For 15 yttrium-doped crystals, we calculated change in volume per atom and distance to the site's neighbours with PET-OMat-S+D3(BJ) as implemented in UPET, and the results are collected below.

```
crystal     crystal structure                     defect  change in volume (%)  mean distance to neighbours (Å)
LaCO                     C2/m  Y-doped, cell of 24 atoms                  -2.3                             2.31
La2O3                   P-3m1  Y-doped, cell of 30 atoms                  -1.4                             2.42
ScAl2InN4                 I-4  Y-doped, cell of 32 atoms                   1.5                             2.21
Hf2AlPt2Sb              I-42d  Y-doped, cell of 24 atoms                   1.5                             3.00
ScAlGa2N4               P-42m  Y-doped, cell of 32 atoms                   1.6                             2.18
BaSrF4                   R-3m  Y-doped, cell of 24 atoms                  -3.9                             2.34
LaCuO2                   R-3m  Y-doped, cell of 32 atoms                  -1.9                             2.31
Hf5Se4S6                 P3m1  Y-doped, cell of 45 atoms                   0.8                             2.69
Zr3HfO8                  Pmm2  Y-doped, cell of 24 atoms                   2.1                             2.25
ZrHf2Se3S3               P3m1  Y-doped, cell of 36 atoms                   1.1                             2.72
ZrO2                 P4_2/nmc  Y-doped, cell of 24 atoms                   1.8                             2.28
ZrHf3O8                 I-42m  Y-doped, cell of 48 atoms                   1.5                             2.23
Sr2ZrHfO6                I4/m  Y-doped, cell of 30 atoms                  -1.4                             2.59
MoS2                 P6_3/mmc  Y-doped, cell of 24 atoms                   2.8                             2.57
LaNbO4                 I4_1/a  Y-doped, cell of 24 atoms                  -4.2                             2.39
```

Knowing the distance to the site's neighbours of a crystal here tells you little about its change in volume per atom.